This table holds calculated lattice parameter c, lattice parameter b and net spin moment per atom for 7 crystals of space group Fddd that contain carbon. The calculations used PBE+U as implemented in VASP. The column of mean atomic mass comes from the chemical formula alone.

```
crystal  mean atomic mass (u)  c (Å)   b (Å)  net moment per atom (μB)
Mn2CO4                   26.6  11.39   9.113                     0.000
EuPt2C2                 113.2  10.98  10.117                     1.390
EuRu2C2                  75.6   9.98   9.139                     1.399
EuPd2C2                  77.8   9.82   9.514                     1.407
EuIr2C2                 112.1   9.77   9.591                     1.423
GdPd2C2                  78.8   9.25   9.083                     1.428
GdOs2C2                 112.3   9.69   9.207                     1.459
```

- The largest lattice parameter c belongs to Mn2CO4, at 11.39 Å. The smallest lattice parameter c belongs to GdPd2C2, at 9.25 Å.
- A larger lattice parameter c mostly goes with a smaller net spin moment per atom in this table.
- One case against the trend: for GdOs2C2 the lattice parameter c is 9.69 Å and the net spin moment per atom is 1.459 μB, for GdPd2C2 the lattice parameter c is 9.25 Å and the net spin moment per atom is 1.428 μB. The larger lattice parameter c here comes with the larger net spin moment per atom.